**Oxygen vacancies in crystals that contain oxygen and their maximum atomic spin moment, maximum shift of a host atom and outward shift of the neighbours**

Listed below are 8 oxygen vacancies in crystals that contain oxygen together with their maximum atomic spin moment, maximum shift of a host atom and outward shift of the neighbours. These values were obtained from calculations with PBEsol performed in VASP 6.6.1.

| crystal | crystal structure | defect | max. spin moment of an atom (μB) | max. shift of a host atom (Å) | mean outward shift of neighbours (Å) |
|---|---|---|---|---|---|
| MnNiO3 | R-3 | O vacancy, cell of 39 atoms | 3.05 | 0.1 | 0.00 |
| MnO | rock salt | O vacancy, cell of 31 atoms | 4.13 | 0.1 | -0.09 |
| MnO2 | rutile | O vacancy, cell of 23 atoms | 2.99 | 0.1 | 0.09 |
| CoPt3O6 | Cmmm | O vacancy (4-fold site), cell of 29 atoms | 2.54 | 0.2 | -0.03 |
| Hf2NbVO8 | Cmm2 | O vacancy (site 2 of 4), cell of 23 atoms | 2.19 | 0.2 | 0.12 |
| HfVO4 | Cmmm | O vacancy (next to 2 Hf and 1 V), cell of 23 atoms | 1.54 | 0.2 | 0.12 |
| MgV2O6 | C2/m | O vacancy (3-fold site), cell of 26 atoms | 1.27 | 0.3 | 0.15 |
| Li2MgMn3O8 | R-3m | O vacancy (next to 1 Li and 3 Mn), cell of 27 atoms | 2.78 | 1.0 | 0.29 |

- The largest outward shift of the neighbours in the table was found for the O vacancy in Li2MgMn3O8 (0.29 Å), the smallest for the O vacancy in MnO (-0.09 Å).
- Crystals with a larger maximum shift of a host atom generally also had a larger outward shift of the neighbours.
- A comparison of the O vacancy in CoPt3O6 and the O vacancy in MnO2 gave a contrary result: the O vacancy in CoPt3O6 had a larger maximum shift of a host atom (0.2 Å, against 0.1 Å for the O vacancy in MnO2), but its outward shift of the neighbours was smaller (-0.03 Å, against 0.09 Å).